This table gives calculated values of the distance to the site's neighbours and gap between filled and empty levels for 15 manganese-doped crystals. The calculations used PBEsol and were carried out in the unnamed plane-wave code.

| crystal | crystal structure | defect | mean distance to neighbours (Å) | gap between filled and empty levels (eV) |
|---|---|---|---|---|
| ZnTe | zinc blende | Mn-doped, cell of 32 atoms | 2.661 | 1.12 |
| CdTe | P3_121 | Mn-doped, cell of 24 atoms | 2.716 | 0.03 |
| Ta2O5 | C2/c | Mn-doped, cell of 28 atoms | 1.886 | 0.19 |
| ZnS | P6_3mc | Mn-doped, cell of 36 atoms | 2.354 | 1.49 |
| CrCuS2 | R3m | Mn-doped, cell of 28 atoms | 2.402 | 0.00 |
| GaSb | zinc blende | Mn-doped, cell of 32 atoms | 2.599 | 0.00 |
| MgZn3O4 | Cm | Mn-doped, cell of 48 atoms | 2.018 | 0.00 |
| Si3N4 | P31c | Mn-doped, cell of 56 atoms | 1.844 | 0.30 |
| SrTiO3 | I4/mcm | Mn-doped, cell of 40 atoms | 1.901 | 1.48 |
| AlN | wurtzite | Mn-doped, cell of 72 atoms | 1.951 | 0.11 |
| LaYCuAuO4 | P-6m2 | Mn-doped, cell of 48 atoms | 1.821 | 0.25 |
| CdSe | wurtzite | Mn-doped, cell of 36 atoms | 2.505 | 0.37 |
| InGaZnO4 | R3m | Mn-doped, cell of 49 atoms | 2.053 | 0.00 |
| CrF2 | P2_1/c | Mn-doped, −1.2% biaxial strain in the (100) plane, cell of 36 atoms | 2.036 | 0.69 |
| B | R-3m | Mn-doped, cell of 48 atoms | 2.075 | 0.39 |

No evident connection between the distance to the site's neighbours and the gap between filled and empty levels can be discerned in these data. For Mn-doped InGaZnO4 the distance to the site's neighbours is 2.053 Å and for Mn-doped CrF2 it is 2.036 Å, almost the same value, while the gap between filled and empty levels amounts to 0.00 eV for the former and 0.69 eV for the latter.